## Chromium-doped crystals: substitution energy and change in volume per atom

The table below lists 15 chromium-doped crystals with their substitution energy and change in volume per atom, all calculated with PET-OMat-S in UPET 0.3.1.

| crystal | crystal structure | defect | substitution energy (eV) | change in volume (%) |
|---|---|---|---|---|
| HfSnS4 | Imma | Cr-doped, cell of 24 atoms | -0.45 | -3.23 |
| Hf2TeS3 | Ima2 | Cr-doped, cell of 24 atoms | 2.72 | -2.84 |
| TiNb2Mo3 | P4/mmm | Cr-doped, cell of 24 atoms | 0.56 | -1.58 |
| PbSe | rock salt | Cr-doped, cell of 54 atoms | 1.19 | -1.53 |
| HfWN2 | P-6m2 | Cr-doped, cell of 36 atoms | 0.15 | -1.17 |
| Re2B | I4/mcm | Cr-doped, cell of 24 atoms | -0.64 | -1.09 |
| W2C | P-31m | Cr-doped, cell of 27 atoms | -0.08 | -1.09 |
| TaC | rock salt | Cr-doped, cell of 32 atoms | 1.85 | -0.87 |
| TiVSi4 | P2_1/m | Cr-doped, cell of 24 atoms | 0.83 | -0.76 |
| RuMo | WC type | Cr-doped, cell of 36 atoms | 0.15 | -0.67 |
| TiAs | NiAs type | Cr-doped, −0.8% biaxial strain in the (0001) plane, cell of 36 atoms | 1.62 | -0.63 |
| VFeN2 | P-4m2 | Cr-doped, cell of 32 atoms | 0.78 | -0.50 |
| Ti2RuRe | Heusler | Cr-doped, cell of 32 atoms | 0.91 | -0.20 |
| ScFeGe | P-62m | Cr-doped, cell of 27 atoms | 0.48 | 0.73 |
| CoSi2 | fluorite | Cr-doped, cell of 24 atoms | 1.86 | 2.02 |

Of all the crystals listed, Cr-doped CoSi2 has the largest change in volume per atom at 2.02 %, while Cr-doped HfSnS4 has the smallest at -3.23 %. The change in volume per atom does not follow the substitution energy in any obvious way here. The mean change in volume per atom is -2.41 % for the group of 3 crystals that contain hafnium, against -0.51 % outside that group.

For the defects, we take the neutral charge state and measure energies against the pure elements as the source and sink of atoms.